The table lists the transverse speed of sound and effective electron mass of 9 crystals that contain aluminium, calculated with r2SCAN in the unnamed plane-wave code.

| crystal | structure | transverse speed of sound (km/s) | electron mass (mₑ) |
|---|---|---|---|
| AlInO3 | R32 | 4.02 | 0.29 |
| AlIn5N6 | P31m | 3.18 | 0.08 |
| ScAlO3 | R-3 | 5.18 | 2.71 |
| AlGa5N6 | R3 | 4.54 | 0.21 |
| AlGa2N3 | I-4m2 | 4.76 | 0.22 |
| ScAlSi2O7 | C2 | 4.85 | 2.16 |
| AlGa2In3As6 | P3m1 | 2.58 | 0.04 |
| Al4GeSb2Se | I-42m | 2.92 | 0.17 |
| GaAlAs2 | P-4m2 | 3.21 | 0.11 |

In most cases, a crystal with a larger effective electron mass also has a higher transverse speed of sound. AlInO3 goes against this: its effective electron mass is larger than that of AlGa5N6 (0.29 mₑ against 0.21 mₑ), yet its transverse speed of sound is lower (4.02 km/s against 4.54 km/s). The largest effective electron mass belongs to ScAlO3 at 2.71 mₑ, the smallest effective electron mass to AlGa2In3As6 at 0.04 mₑ. Averaged over the 3 crystals that contain oxygen, the effective electron mass is 1.72 mₑ. For the others it is 0.14 mₑ.